# Calculated band gap and formation energy for crystals of space group P-1

Using Quantum ESPRESSO with PBE, we computed the band gap and formation energy of 16 crystals of space group P-1. The results are listed in the table. The column with the mean atomic mass was added from the formulas and was not an output of the calculations.

| crystal | band gap (eV) | mean atomic mass (u) | formation energy (eV/atom) |
|---|---|---|---|
| PdBiSb | 0.00 | 146 | −0.236 |
| TiTlAsSe5 | 0.80 | 90 | −0.498 |
| TaNbRe2Si8 | 0.00 | 73 | −0.407 |
| CoCuAs4 | 0.00 | 70 | −0.053 |
| LuGaAg2O4 | 1.15 | 66 | −1.742 |
| ScAlBr4Cl2 | 2.14 | 58 | −1.515 |
| Nb2RuWO8 | 0.00 | 50 | −1.844 |
| Hf2SiGeO8 | 2.69 | 49 | −2.667 |
| ScAlBr2Cl4 | 2.08 | 47 | −1.634 |
| HfSi2GeO8 | 2.51 | 36 | −2.448 |
| Y5Al3O12 | 5.22 | 36 | −3.287 |
| MnP4 | 0.42 | 36 | −0.400 |
| Li8WSnO8 | 2.28 | 27 | −1.887 |
| Mg10ZnCdO12 | 3.04 | 26 | −2.403 |
| NaZnP2HO7 | 4.54 | 22 | −1.960 |
| Li9Al4 | 0.00 | 13 | −0.167 |

Averaged over the 8 crystals that contain oxygen, the band gap was 2.68 eV. For the other crystals it was 0.68 eV. Crystals with a higher formation energy tended to have a smaller band gap. The trend was broken by TiTlAsSe5 and Nb2RuWO8: although the formation energy of TiTlAsSe5 (−0.498 eV/atom) was higher than that of Nb2RuWO8 (−1.844 eV/atom), its band gap (0.80 eV) was larger than that of Nb2RuWO8 (0.00 eV). Band gaps calculated with PBE are usually smaller than measured ones.